The table below lists the formation energy, mean nearest-neighbour distance and density of 9 crystals that contain gallium, as calculated with PBEsol in VASP. The column of mean atomic masses was derived from the formulas, not from the calculations.

```
crystal	structure	mean atomic mass (u)	formation energy (eV/atom)	mean nearest-neighbour distance (Å)	density (g/cm³)
GaIn4As5	Cm	90.36	-0.2098	2.58	5.5
Al2GaP2N	I-4m2	33.27	-0.6077	2.16	3.4
KNaGa2O4	P-1	33.19	-1.8267	2.13	4.8
Ga2In3As2P3	R3m	72.67	-0.2255	2.49	5.0
Mn2GaNi4Pb	R-3m	77.70	-0.0698	2.44	10.0
GaIn2TlTe6	P-6m2	126.93	0.0386	2.86	6.2
BaLiGaP2	I-4m2	55.19	-0.8126	2.63	4.4
AlGaIn2O6	P-3m1	42.23	-2.1007	1.96	6.2
GaAgO2	I-42d	52.40	-1.2022	1.97	6.5
```

At one end of the range lies GaIn2TlTe6, whose mean nearest-neighbour distance of 2.86 Å is the largest in the table. At the other end lies AlGaIn2O6, with 1.96 Å. The formation energy and the mean nearest-neighbour distance are seen to rise together in most cases, so that crystals with a higher formation energy tend to show a larger mean nearest-neighbour distance. Exceptions do occur. For Mn2GaNi4Pb, a formation energy of -0.0698 eV/atom is found together with a mean nearest-neighbour distance of 2.44 Å, and for BaLiGaP2, a formation energy of -0.8126 eV/atom together with a mean nearest-neighbour distance of 2.63 Å. Thus Mn2GaNi4Pb has the higher formation energy, but its mean nearest-neighbour distance is smaller.